## Electron affinity and ionisation energy of films with (11-20) faces from calculation

The table lists the electron affinity and ionisation energy of 10 films with (11-20) faces, calculated with PBE in SIESTA. The structures used here had been relaxed with PBEsol in a previous step.

| crystal | crystal structure | film | electron affinity (eV) | ionisation energy (eV) |
|---|---|---|---|---|
| ZnSiN2(11-20) | R3m | 6.1 Å | 4.09 | 5.612 |
| GaInAs2(11-20) | R3m | 8.3 Å | 3.71 | 4.894 |
| AlGa2Sb2P(11-20) | P3m1 | 6.3 Å | 4.71 | 4.821 |
| Al4GaSb4P(11-20) | R3m | 6.4 Å | 4.75 | 4.803 |
| Si2GeC(11-20) | P3m1 | 3.4 Å | 4.20 | 4.749 |
| Ge(11-20) | R-3 | 17.3 Å, H-capped | 4.02 | 4.048 |
| NbVN2(11-20) | P3m1 | 6.1 Å | 3.98 | 4.017 |
| NaS(11-20) | P6_3/mmc | 4.5 Å | 1.66 | 3.517 |
| Lu2Pt2BiSb(11-20) | R3m | 9.2 Å | 3.37 | 3.484 |
| SrZrO2(11-20) | R3m | 5.4 Å | 1.68 | 1.756 |

In this set, SrZrO2(11-20) has the lowest ionisation energy, 1.756 eV, and ZnSiN2(11-20) the highest, 5.612 eV. As a tendency, the ionisation energy is higher for the crystals with a larger electron affinity. Al4GaSb4P(11-20) and ZnSiN2(11-20) run against this tendency. The electron affinity is 4.75 eV for Al4GaSb4P(11-20) and 4.09 eV for ZnSiN2(11-20), but the ionisation energy of Al4GaSb4P(11-20), 4.803 eV, is lower than that of ZnSiN2(11-20), 5.612 eV. Of the crystals in the table, 3 contain gallium. Their mean ionisation energy is 4.839 eV, while the others average 3.883 eV.